Lattice parameter c, band gap and lattice parameter b of crystals of space group P2 that contain tin

Below, 6 crystals of space group P2 that contain tin with their lattice parameter c, band gap and lattice parameter b, each value calculated at the LDA level in VASP.

```
crystal	c (Å)	band gap (eV)	b (Å)
SiGe2Sn	3.9042	0.000	7.34
SiSnPbO6	5.6383	1.450	6.20
SiSnCO6	4.9631	2.532	5.42
SiGeSnO6	5.4531	2.946	5.96
Hf2TiSnO8	5.8316	3.104	5.50
HfSiSnO6	5.6649	3.456	6.28
```

The largest lattice parameter c in the table belongs to Hf2TiSnO8 (5.8316 Å), the smallest to SiGe2Sn (3.9042 Å). Crystals with a larger band gap tend to have a larger lattice parameter c as well, though not without exceptions. The tendency breaks for SiSnCO6 and SiSnPbO6. Although the band gap of SiSnCO6 (2.532 eV) is larger than that of SiSnPbO6 (1.450 eV), the lattice parameter c of SiSnCO6 (4.9631 Å) is smaller than that of SiSnPbO6 (5.6383 Å).